Mean nearest-neighbour distance and formation energy for a set of crystals that contain antimony

Each row gives the calculated mean nearest-neighbour distance and formation energy of one of 12 crystals that contain antimony (PBEsol, GPAW).

<table>
<tr><th>crystal</th><th>structure</th><th>mean nearest-neighbour distance (Å)</th><th>formation energy (eV/atom)</th></tr>
<tr><td>In3SbAs2</td><td>Imm2</td><td>2.66</td><td>−0.151</td></tr>
<tr><td>CuAgPdSb</td><td>P3m1</td><td>2.67</td><td>0.101</td></tr>
<tr><td>Al6SbAs3P2</td><td>Cm</td><td>2.42</td><td>−0.412</td></tr>
<tr><td>K2BiSbF12</td><td>Cmmm</td><td>2.03</td><td>−2.398</td></tr>
<tr><td>LiAg2Sb</td><td>Heusler</td><td>2.87</td><td>−0.206</td></tr>
<tr><td>AlCuSb2P2</td><td>C2</td><td>2.40</td><td>−0.024</td></tr>
<tr><td>Al2InSbP2</td><td>Cm</td><td>2.44</td><td>−0.308</td></tr>
<tr><td>SbTe3</td><td>R3m</td><td>3.09</td><td>0.054</td></tr>
<tr><td>SbO2</td><td>C2/c</td><td>2.00</td><td>−1.443</td></tr>
<tr><td>CuPdSb2</td><td>P-3m1</td><td>2.67</td><td>−0.252</td></tr>
<tr><td>ZnInSb</td><td>P4/nmm</td><td>2.92</td><td>0.053</td></tr>
<tr><td>InSb</td><td>rock salt</td><td>3.01</td><td>0.003</td></tr>
</table>

- Crystals with a higher formation energy mostly have a larger mean nearest-neighbour distance as well.
- The trend fails for CuAgPdSb against InSb. With the higher formation energy (0.101 eV/atom against 0.003 eV/atom), CuAgPdSb has the smaller mean nearest-neighbour distance (2.67 Å against 3.01 Å).
- AlCuSb2P2 and CuPdSb2 likewise run against the trend, since the formation energy of AlCuSb2P2 is higher, −0.024 eV/atom compared with −0.252 eV/atom, while its mean nearest-neighbour distance is smaller, 2.40 Å compared with 2.67 Å.
- The formation energy is highest for CuAgPdSb, at 0.101 eV/atom, and lowest for K2BiSbF12, at −2.398 eV/atom.